Crystals that contain carbon: mean nearest-neighbour distance and density of states near the Fermi level

Here, 16 crystals that contain carbon are listed with their mean nearest-neighbour distance and density of states near the Fermi level. Each value was computed with PBEsol in VASP.

| crystal | structure | mean nearest-neighbour distance (Å) | DOS within 0.2 eV of the Fermi level (states/eV per atom) |
|---|---|---|---|
| Ta2Nb2CN | P3m1 | 2.1647 | 0.38 |
| Ti2V2CN | I-4m2 | 1.9781 | 0.61 |
| Ti3C2 | P-3m1 | 2.0858 | 0.63 |
| Sn9C | I-4 | 2.5137 | 0.04 |
| ZrTiWC | P-6m2 | 2.3462 | 0.83 |
| Ni6Si2C | P-62m | 2.1784 | 0.29 |
| MoC | NiAs type | 2.1604 | 0.37 |
| Si3Ge3C2 | P3m1 | 2.0913 | 0.28 |
| Si4C | R-3m | 2.0816 | 0.17 |
| TaNbMoC2 | R3m | 2.1465 | 0.51 |
| CaTiB4C4 | P4/m | 1.7138 | 0.13 |
| Ta2Nb2CN3 | I4/mmm | 2.1836 | 0.45 |
| ZrNb3C2 | Cm | 2.1887 | 0.69 |
| Lu2CoRuC2 | Pmmm | 2.0233 | 0.51 |
| ZrSiC2 | P4/mmm | 2.2247 | 0.21 |
| Hf2InC | P6_3/mmc | 2.4657 | 0.24 |

I could not find a clear trend between the mean nearest-neighbour distance and the density of states near the Fermi level in this table. ZrTiWC has a density of states near the Fermi level of 0.83 states/eV per atom. This is the highest density of states near the Fermi level in the table. Sn9C has the lowest density of states near the Fermi level, at 0.04 states/eV per atom. The mean nearest-neighbour distance of Ti3C2 (2.0858 Å) is almost equal to that of Si3Ge3C2 (2.0913 Å). Yet the density of states near the Fermi level differs clearly, with 0.63 states/eV per atom for Ti3C2 and 0.28 states/eV per atom for Si3Ge3C2. The mean density of states near the Fermi level differs between two groups. It is 0.58 states/eV per atom for the 3 crystals that contain zirconium. It is 0.35 states/eV per atom for the others.